The substitution energy and gap between filled and empty levels shown here for 8 point defects in crystals that contain tellurium were not measured but calculated, with r2SCAN as implemented in GPAW 26.7.0.

| crystal | crystal structure | defect | substitution energy (eV) | gap between filled and empty levels (eV) |
|---|---|---|---|---|
| MgCdTe2 | P3m1 | Bi-doped, cell of 36 atoms | 2.31 | 0.0 |
| SnPb3Te3Se | P4/mmm | Bi-doped, cell of 32 atoms | 1.74 | 0.0 |
| Mg2Cd3Te5 | R3m | Li-doped, cell of 30 atoms | 1.17 | 0.0 |
| AlGaTeS2 | Imm2 | I-doped, cell of 30 atoms | 1.13 | 0.3 |
| Ge2TeSe | R3m | Bi-doped, cell of 28 atoms | 1.04 | 0.0 |
| CdTe | P3_121 | V-doped, cell of 24 atoms | 0.42 | 0.8 |
| Cd2TeSe | R3m | S-doped, cell of 28 atoms | 0.00 | 0.6 |
| GaAgTe2 | I-42d | In-doped, cell of 32 atoms | −0.06 | 0.7 |

Crystals with a larger gap between filled and empty levels generally had a lower substitution energy. An exception to this tendency was I-doped AlGaTeS2: its gap between filled and empty levels was larger than that of Bi-doped Ge2TeSe (0.3 eV against 0.0 eV), yet its substitution energy was higher (1.13 eV against 1.04 eV). Only neutral defects were considered, and the pure elements served as the reservoir for exchanged atoms.